Below are the maximum zone-centre phonon frequency without LO shift, mean nearest-neighbour distance and minimum optical phonon frequency of 18 crystals of three elements. The values are results of PET-OMat-S+D3(BJ) calculations carried out with UPET.

| crystal | structure | max. phonon at Γ, no LO shift (cm⁻¹) | mean nearest-neighbour distance (Å) | min. optical phonon at Γ (cm⁻¹) |
|---|---|---|---|---|
| Lu2Si2O7 | C2/m | 1093.06 | 1.738 | 92 |
| NbVO5 | Pm | 822.69 | 1.846 | −398 |
| YAlN2 | I4_1/amd | 642.97 | 2.040 | −283 |
| InAgO2 | R-3m | 583.18 | 2.112 | 78 |
| ScInN2 | R3m | 581.88 | 2.113 | 103 |
| Sc4InN5 | I4/mmm | 633.73 | 2.224 | 110 |
| Al5AgS8 | F-43m | 473.59 | 2.335 | 59 |
| ScAlCl6 | R3 | 392.74 | 2.356 | 94 |
| TiCoAs | half-Heusler | 295.51 | 2.399 | 262 |
| Al5As4P | I-4 | 415.64 | 2.410 | 111 |
| AlIn2P3 | Imm2 | 427.94 | 2.419 | 64 |
| As4Te3S3 | Cm | 300.09 | 2.555 | 14 |
| HfPtSe4 | P2/m | 224.47 | 2.573 | −59 |
| Al4Sb3As | R3m | 363.29 | 2.584 | 40 |
| Sn3Se2S4 | P-1 | 317.09 | 2.605 | 67 |
| SnSeS | P3m1 | 308.19 | 2.656 | 141 |
| BaBeTe2 | P3m1 | 426.68 | 2.661 | 11 |
| BiSbTe3 | Cm | 154.60 | 3.042 | 41 |

BiSbTe3 has the largest mean nearest-neighbour distance (3.042 Å) and Lu2Si2O7 the smallest (1.738 Å). A higher maximum zone-centre phonon frequency without LO shift usually goes together with a smaller mean nearest-neighbour distance in this table. One exception is BaBeTe2. Its maximum zone-centre phonon frequency without LO shift is higher than that of TiCoAs (426.68 cm⁻¹ against 295.51 cm⁻¹), but its mean nearest-neighbour distance, 2.661 Å, is larger than that of TiCoAs, 2.399 Å. The table reports imaginary phonon frequencies as negative values. Any such value means that the structure is unstable in its present form.